### Crystals of space group P4/mmm that contain nickel: bulk modulus and shear modulus

Values of bulk modulus and shear modulus for 11 crystals of space group P4/mmm that contain nickel are given below. They were calculated with MACE 0.3.16 at the MACE-MPA-0 level.

| crystal | bulk modulus (GPa) | shear modulus (GPa) |
|---|---|---|
| Mg2NiAu | 81 | 31.31 |
| Mn2FeNi | 131 | 63.93 |
| NiCu | 152 | 63.65 |
| Zn2Fe3Ni5 | 162 | 69.87 |
| Fe4CoNi2Cu | 164 | 61.26 |
| Ni3IrSi8 | 169 | 45.87 |
| InNi6As | 174 | 68.23 |
| Fe4Co3Ni | 197 | 87.71 |
| TiCo2Ni | 215 | 114.75 |
| CoNi9Pt2 | 219 | 97.32 |
| Ti4NiRu5 | 219 | 92.08 |

Where the bulk modulus is higher, the shear modulus is mostly higher too. Ni3IrSi8 and Mn2FeNi go against this tendency. Ni3IrSi8 has the higher bulk modulus of the two (169 GPa against 131 GPa). Yet its shear modulus is lower: 45.87 GPa against 63.93 GPa. Of the crystals listed, 4 contain cobalt. Their mean bulk modulus is 199 GPa, against 155 GPa for the others.